Effective electron mass and band gap of crystals of three elements

The data set covers 8 crystals of three elements. For each of them the table gives the effective electron mass and band gap, calculated with PBE in SIESTA. All structures come from an earlier relaxation with PBEsol, and I used them as they were.

```
crystal                    electron mass (mₑ)  band gap (eV)
Cs5Br4Cl (I4/m)                          0.36          4.606
SrZrO3 (cubic perovskite)                0.49          3.284
KLuS2 (R-3m)                             0.49          2.152
CsLuS2 (R-3m)                            0.42          1.908
Zn5Te2S3 (C2)                            0.14          1.838
Li3AuSe2 (Cmme)                          0.43          1.393
Hg3PbS4 (R3m)                            0.13          0.514
TiSiC2 (P-4m2)                           0.50          0.402
```

The effective electron mass and the band gap appear unrelated in this set of crystals.